**The ionisation energy and electron affinity of sheets that contain tin**

For 9 sheets that contain tin, the table gives the ionisation energy and electron affinity as calculated with r2SCAN. The calculations were run in GPAW. The crystal structures used here were relaxed beforehand with PBEsol.

| crystal | ionisation energy (eV) | electron affinity (eV) |
|---|---|---|
| TiSnS4 | 6.62 | 6.375 |
| ZrSnS4 | 6.86 | 6.249 |
| HfSnS4 | 6.87 | 6.198 |
| ZrHfSnS6 | 6.82 | 5.413 |
| GeSnO4 | 8.83 | 5.295 |
| SnSeS | 6.44 | 5.262 |
| Hf2Sn2Se5S3 | 6.26 | 5.101 |
| PtSnTe4 | 4.90 | 4.829 |
| SnBi2Te4 | 5.19 | 4.208 |

As a general tendency, the electron affinity and the ionisation energy rise together: crystals whose electron affinity is larger usually have a higher ionisation energy. GeSnO4 and TiSnS4 are one counterexample. The electron affinity of TiSnS4 (6.375 eV) is larger than that of GeSnO4 (5.295 eV), but the ionisation energy of TiSnS4 (6.62 eV) is lower than that of GeSnO4 (8.83 eV).

The crystals GeSnO4 and SnSeS have nearly the same electron affinity, 5.295 eV and 5.262 eV, but clearly different values of the ionisation energy, 8.83 eV and 6.44 eV. Among the crystals, 6 contain sulfur. Their mean electron affinity is 5.766 eV, compared with 4.777 eV for the remaining ones.